This table covers 15 crystals of four elements. For each it gives band gap and effective hole mass, as calculated with r2SCAN using VASP.

```json
[
  {"crystal": "AlGaIn3As5", "structure": "R3m", "band gap (eV)": 0.3, "hole mass (mₑ)": 0.08},
  {"crystal": "MgGeSnS3", "structure": "P3m1", "band gap (eV)": 0.4, "hole mass (mₑ)": 0.22},
  {"crystal": "Pb6Te2Se3S", "structure": "Cm", "band gap (eV)": 0.7, "hole mass (mₑ)": 0.39},
  {"crystal": "ZnHg2PbS4", "structure": "R3m", "band gap (eV)": 0.8, "hole mass (mₑ)": 0.37},
  {"crystal": "AlIn5As2P4", "structure": "P3m1", "band gap (eV)": 0.9, "hole mass (mₑ)": 0.22},
  {"crystal": "HfMoN2O2", "structure": "C2/m", "band gap (eV)": 1.0, "hole mass (mₑ)": 1.75},
  {"crystal": "Al8In2As5P5", "structure": "Cm", "band gap (eV)": 1.5, "hole mass (mₑ)": 0.42},
  {"crystal": "Al5InAs5P", "structure": "Pm", "band gap (eV)": 1.5, "hole mass (mₑ)": 0.28},
  {"crystal": "Mg2ZnCd3Te6", "structure": "C222", "band gap (eV)": 1.8, "hole mass (mₑ)": 0.32},
  {"crystal": "NbAlPb2O6", "structure": "Amm2", "band gap (eV)": 1.9, "hole mass (mₑ)": 0.51},
  {"crystal": "HfSnSO3", "structure": "Cm", "band gap (eV)": 1.9, "hole mass (mₑ)": 1.70},
  {"crystal": "AlGaAg2S4", "structure": "I-4", "band gap (eV)": 2.0, "hole mass (mₑ)": 0.76},
  {"crystal": "BaLiCuO2", "structure": "Imma", "band gap (eV)": 2.4, "hole mass (mₑ)": 0.96},
  {"crystal": "La2YSc3O9", "structure": "P4/mmm", "band gap (eV)": 3.1, "hole mass (mₑ)": 0.74},
  {"crystal": "La4HfTi3O14", "structure": "R-3m", "band gap (eV)": 3.4, "hole mass (mₑ)": 0.69}
]
```

The effective hole mass ranges from 0.08 mₑ for AlGaIn3As5 to 1.75 mₑ for HfMoN2O2. A larger band gap goes with a larger effective hole mass in most cases here. An exception is La4HfTi3O14. It has a larger band gap than HfMoN2O2 (3.4 eV and 1.0 eV), yet a smaller effective hole mass (0.69 mₑ and 1.75 mₑ). Al5InAs5P and Pb6Te2Se3S likewise do not follow the tendency. With 1.5 eV, the band gap of Al5InAs5P is larger than the 0.7 eV of Pb6Te2Se3S. Its effective hole mass of 0.28 mₑ is nonetheless smaller than 0.39 mₑ. The table can be split by whether the crystals contain hafnium. The 3 that do have a mean effective hole mass of 1.38 mₑ. The others have a mean of 0.44 mₑ.